### A survey of crystals that contain cadmium: computed effective electron mass, volume per atom, density and band gap

The table below collects the effective electron mass, volume per atom, density and band gap of 8 crystals that contain cadmium, all of which were calculated at the SCAN+rVV10 level with VASP.

| crystal | electron mass (mₑ) | volume per atom (Å³) | density (g/cm³) | band gap (eV) |
|---|---|---|---|---|
| CdAg2SiTe4 (I-42m) | 0.1 | 30.608 | 5.877 | 0.49 |
| Cd2HgSeS2 (Imm2) | 0.1 | 26.218 | 6.001 | 0.54 |
| CdTe (wurtzite) | 0.1 | 34.411 | 5.791 | 0.99 |
| CdHg2C3N6 (C2/m) | 0.6 | 13.651 | 6.423 | 1.21 |
| MgCd3Se2S2 (R3m) | 0.1 | 25.992 | 4.660 | 1.27 |
| HfCdN2 (P3m1) | 0.2 | 13.423 | 9.863 | 1.42 |
| Cd2HgC3N6 (C2/m) | 0.8 | 13.347 | 5.656 | 1.59 |
| Ba4CdO5 (I4/m) | 0.4 | 19.243 | 6.401 | 2.58 |

The data suggest that the effective electron mass is generally smaller in crystals whose volume per atom is larger. One departure from the trend concerns CdHg2C3N6 and HfCdN2. Although the volume per atom of CdHg2C3N6 is larger, at 13.651 Å³ compared with 13.423 Å³, its effective electron mass is larger, 0.6 mₑ against 0.2 mₑ. The comparison of HfCdN2 and Cd2HgC3N6 is instructive: their volumes per atom, 13.423 Å³ and 13.347 Å³, nearly coincide, yet their effective electron masses of 0.2 mₑ and 0.8 mₑ are clearly apart. Those 3 crystals in the table that contain nitrogen show a mean effective electron mass of 0.5 mₑ, the rest one of 0.2 mₑ.